**Table of computed shear modulus, elastic constant C11 and elastic constant C33 for crystals that contain sulfur**

For 10 crystals that contain sulfur, the table reports the shear modulus, elastic constant C11 and elastic constant C33. All entries come from PBE calculations that we run in SIESTA.

| crystal | shear modulus (GPa) | C11 (GPa) | C33 (GPa) |
|---|---|---|---|
| CsLiS (P6_3/mmc) | 16.8 | 47.6 | 48.74 |
| SrLi4S2Br2 (P4/mmm) | 14.1 | 53.9 | 44.12 |
| Cd3HgSeS3 (P3m1) | 15.1 | 73.3 | 83.80 |
| Cd6SeS5 (P3m1) | 16.9 | 78.8 | 85.60 |
| CdHgS2 (R3m) | 16.3 | 80.2 | 84.51 |
| CdS (wurtzite) | 17.2 | 83.9 | 94.24 |
| SrMgS2 (R-3m) | 34.9 | 99.1 | 104.64 |
| CdSnS2 (R-3m) | 26.7 | 99.9 | 86.98 |
| KNbSO2 (P4mm) | 28.3 | 158.3 | 56.87 |
| NiS (NiAs type) | 23.0 | 177.7 | 210.95 |

A higher elastic constant C11 mostly goes with a higher elastic constant C33 in this set. Compared with Cd6SeS5, KNbSO2 has a higher elastic constant C11 (158.3 GPa against 78.8 GPa), yet a lower elastic constant C33 (56.87 GPa against 85.60 GPa), contrary to the trend. The highest elastic constant C33 belongs to NiS (210.95 GPa) and the lowest elastic constant C33 to SrLi4S2Br2 (44.12 GPa).